The table lists band gap and mean nearest-neighbour distance for 13 crystals of space group C2, calculated with PBE in VASP. The mean atomic mass is derived from the composition alone, not from the calculations.

```
crystal       mean atomic mass (u)  band gap (eV)  mean nearest-neighbour distance (Å)
Ag4SiCO6                        47           0.74                               1.6846
LiAlAs2O7                       27           3.05                               1.7507
Zr3Si2GeN8                      37           1.67                               1.8199
K6TaNbO16                       32           2.92                               1.8624
Cd4IN6Cl                        58           0.00                               1.9960
Al2Ga4AsP2N3                    43           0.25                               2.0876
Hf2Nb4C5                        72           0.00                               2.1698
Hf2Nb4B4C                       71           0.00                               2.2534
MgHg3Ge2Se8                    100           0.52                               2.4921
TiVSi3Ge                        43           0.00                               2.5283
BiSbS3                          85           1.28                               2.5406
In4SeS5                         70           0.00                               2.5991
HfTaSi2Ge2                      93           0.00                               2.6381
```

HfTaSi2Ge2 has the largest mean nearest-neighbour distance in the table, 2.6381 Å, and Ag4SiCO6 the smallest, 1.6846 Å. Where the mean nearest-neighbour distance is larger, the mean atomic mass is usually higher too. Counterexample: K6TaNbO16, mean nearest-neighbour distance 1.8624 Å, mean atomic mass 32 u, against Ag4SiCO6, mean nearest-neighbour distance 1.6846 Å, mean atomic mass 47 u. The mean nearest-neighbour distance is larger for K6TaNbO16, the mean atomic mass lower. Another case is TiVSi3Ge against Hf2Nb4C5. The mean nearest-neighbour distance is 2.5283 Å for TiVSi3Ge and 2.1698 Å for Hf2Nb4C5, so TiVSi3Ge has the larger mean nearest-neighbour distance. Its mean atomic mass, however, is lower, at 43 u compared with 72 u for Hf2Nb4C5. Similar mean nearest-neighbour distance does not mean similar mean atomic mass: TiVSi3Ge and BiSbS3 have 2.5283 Å and 2.5406 Å, yet 43 u and 85 u.